## Results for crystals of space group I4/mmm: density and mean nearest-neighbour distance

Listed are 9 crystals of space group I4/mmm with their density and mean nearest-neighbour distance, as calculated in the unnamed code with r2SCAN. The mean atomic mass was derived from the formula alone.

| crystal | density (g/cm³) | mean atomic mass (u) | mean nearest-neighbour distance (Å) |
|---|---|---|---|
| InAu3Sb2 | 11.355 | 158.21 | 2.782 |
| Tl4Bi3Sb | 10.411 | 195.78 | 3.387 |
| CuAu2 | 16.280 | 152.50 | 2.674 |
| CaPb2Cl6 | 4.219 | 74.13 | 2.764 |
| Sn2Pb2Se3S | 6.889 | 115.10 | 2.997 |
| Sr2CuI2Cl4 | 3.537 | 70.49 | 2.592 |
| Sc2SeO2 | 4.521 | 40.18 | 2.282 |
| TiTa2RuPb4O12 | 9.877 | 76.58 | 2.108 |
| CaCu2Ge2 | 6.020 | 62.49 | 2.580 |

The mean nearest-neighbour distance ranged from 2.108 Å for TiTa2RuPb4O12 to 3.387 Å for Tl4Bi3Sb. In most pairs of crystals, the one with the larger mean nearest-neighbour distance also had the higher mean atomic mass.

Sr2CuI2Cl4 and TiTa2RuPb4O12 did not fit the tendency. Sr2CuI2Cl4 had the larger mean nearest-neighbour distance, 2.592 Å against 2.108 Å, and still the lower mean atomic mass, 70.49 u against 76.58 u. InAu3Sb2 and CaPb2Cl6 had nearly the same mean nearest-neighbour distance (2.782 Å and 2.764 Å) but clearly different mean atomic mass: 158.21 u against 74.13 u.